Volume per atom and band gap of crystals of three elements

Below are 9 crystals of three elements. We calculated their volume per atom and band gap with r2SCAN, using GPAW 26.7.0.

\begin{tabular}{lrrr}
\hline
crystal & structure & volume per atom (Å³) & band gap (eV) \\
\hline
SnPbTe2 & P4/mmm & 33.47 & 0.19 \\
Zn3Te2Se & I-4m2 & 26.35 & 1.63 \\
Ba2BeN2 & I4/mmm & 20.72 & 1.08 \\
ZrTaSi2 & P4/mmm & 18.15 & 0.00 \\
Nb6AlSb & Pm-3 & 17.94 & 0.00 \\
ScInN2 & Cmmm & 12.03 & 1.56 \\
TiTaC2 & P2/m & 10.67 & 0.00 \\
TiVC2 & P4/mmm & 9.54 & 0.00 \\
ScAl3N4 & Pm-3m & 9.22 & 2.61 \\
\hline
\end{tabular}

3 crystals in the table contain nitrogen. Their mean band gap is 1.75 eV. For the others, the mean is 0.30 eV. Band gap and volume per atom seem unrelated in this set of crystals. Neither follows the other in a clear way.